### Minimum direct gap and electronic permittivity calculated for crystals of space group R-3m

For this part of the report, 12 crystals of space group R-3m were calculated with r2SCAN in the unnamed plane-wave code, and their minimum direct gap and electronic permittivity are given in the table. For the geometry, structures that had previously been relaxed with PBEsol were used. No calculation was needed for the mean atomic mass, as it was obtained from the formula of each crystal.

| crystal | mean atomic mass (u) | minimum direct gap (eV) | electronic relative permittivity |
|---|---|---|---|
| ScInN2 | 46.95 | 3.10 | 8.079 |
| AlCuSe2 | 62.12 | 2.13 | 6.919 |
| MgGeN2 | 31.24 | 3.47 | 5.781 |
| AlCuO2 | 30.63 | 2.87 | 5.229 |
| MgSiN2 | 20.10 | 5.97 | 4.814 |
| Ca2NCl | 32.40 | 2.67 | 4.306 |
| K4ZnP2 | 40.53 | 1.47 | 4.246 |
| MgZnO2 | 30.42 | 3.70 | 3.716 |
| LiAlO2 | 16.48 | 7.50 | 2.918 |
| Na2IF | 47.97 | 2.38 | 2.797 |
| Na2BrF | 36.22 | 3.75 | 2.413 |
| Na2ClF | 25.11 | 5.00 | 2.190 |

I found that a larger minimum direct gap usually went together with a lower mean atomic mass. The trend was broken by Na2BrF and AlCuO2: although the minimum direct gap of Na2BrF (3.75 eV) was larger than that of AlCuO2 (2.87 eV), its mean atomic mass (36.22 u) was higher than that of AlCuO2 (30.63 u). At the top end, the minimum direct gap of LiAlO2 was 7.50 eV. At the bottom end was K4ZnP2, with a minimum direct gap of 1.47 eV.